For 11 bismuth-doped crystals, the maximum gap near the Fermi level and distance to the site's neighbours given below were obtained from PBEsol calculations performed with VASP 6.6.1.

```
crystal     crystal structure                                                                defect  max. gap near the Fermi level (eV)  mean distance to neighbours (Å)
ZnTe                   P6_422                                            Bi-doped, cell of 24 atoms                                0.20                            2.663
CdHg2Te3                 Imm2                                            Bi-doped, cell of 30 atoms                                0.24                            3.028
Al3Ga4As7                 R3m                                            Bi-doped, cell of 42 atoms                                0.45                            2.649
Li2HfPbSe4               Pmm2                                            Bi-doped, cell of 32 atoms                                0.53                            2.792
La2Pt2O7                Fd-3m                                            Bi-doped, cell of 44 atoms                                0.71                            2.478
Ba2ZrTiO6               Fm-3m                                            Bi-doped, cell of 40 atoms                                0.89                            2.185
MgCr2O4              I4_1/amd                                            Bi-doped, cell of 28 atoms                                0.95                            2.180
BaZrO3       cubic perovskite                                            Bi-doped, cell of 40 atoms                                0.98                            2.195
SrSnO3                   Imma                                            Bi-doped, cell of 30 atoms                                1.15                            2.171
SrTiO3                 P4/mmm  Bi-doped, −0.75% biaxial strain in the (001) plane, cell of 40 atoms                                1.70                            2.072
Ta2Cd2O7                Fd-3m                                            Bi-doped, cell of 44 atoms                                2.01                            2.376
```

Crystals with a larger maximum gap near the Fermi level tend to have a smaller distance to the site's neighbours. An exception is Bi-doped Ta2Cd2O7: its maximum gap near the Fermi level (2.01 eV) is larger than that of Bi-doped MgCr2O4 (0.95 eV), yet its distance to the site's neighbours (2.376 Å) is larger than that of Bi-doped MgCr2O4 (2.180 Å). The maximum gap near the Fermi level ranges from 0.20 eV for Bi-doped ZnTe to 2.01 eV for Bi-doped Ta2Cd2O7.